This table covers 8 crystals that contain germanium. The columns give mean nearest-neighbour distance and formation energy, calculated with revPBE in VASP 6.6.1.

| crystal | mean nearest-neighbour distance (Å) | formation energy (eV/atom) |
|---|---|---|
| Ni3IrSi2Ge2 (Pm) | 2.3556 | -0.42 |
| NbGe2 (P6_222) | 2.6997 | -0.32 |
| GeSnO4 (P2_1/c) | 1.9516 | -1.44 |
| SiGe (zinc blende) | 2.4436 | 0.04 |
| SiGe (NiAs type) | 2.6602 | 0.37 |
| Ge5C3 (P-43m) | 2.1149 | 0.59 |
| Ca2MgGe2Pb (P-4m2) | 3.0661 | -0.27 |
| NbGe2 (I4/mmm) | 2.7950 | -0.25 |

Here the formation energy says little about the mean nearest-neighbour distance. No clear trend is seen. Ge5C3 has the highest formation energy in the table, 0.59 eV/atom. The lowest formation energy belongs to GeSnO4, with -1.44 eV/atom.